## Table of change in volume per atom and distance to the site's neighbours for tin-doped crystals

The table below lists the change in volume per atom and distance to the site's neighbours of 6 tin-doped crystals, all calculated with GAM in VASP.

```
crystal     crystal structure                      defect  change in volume (%)  mean distance to neighbours (Å)
ZnP2                   Pna2_1  Sn-doped, cell of 24 atoms                   3.4                             2.59
Al4In4AsP7                 P2  Sn-doped, cell of 32 atoms                   2.8                             2.73
InP                 rock salt  Sn-doped, cell of 54 atoms                   1.9                             3.09
Al10WMo                  P312  Sn-doped, cell of 36 atoms                   1.5                             2.82
Al2Pt            antifluorite  Sn-doped, cell of 48 atoms                   1.4                             2.79
LaTaO4                 Cmc2_1  Sn-doped, cell of 24 atoms                   0.3                             2.08
```

Sorted from the largest change in volume per atom to the smallest change in volume per atom, the list starts with Sn-doped ZnP2 at 3.4 % and ends with Sn-doped LaTaO4 at 0.3 %. We looked for a trend between the change in volume per atom and the distance to the site's neighbours here and found none worth stating. If we split the table into the 3 crystals that contain phosphorus and the rest, the mean change in volume per atom comes out at 2.7 % and 1.1 % respectively.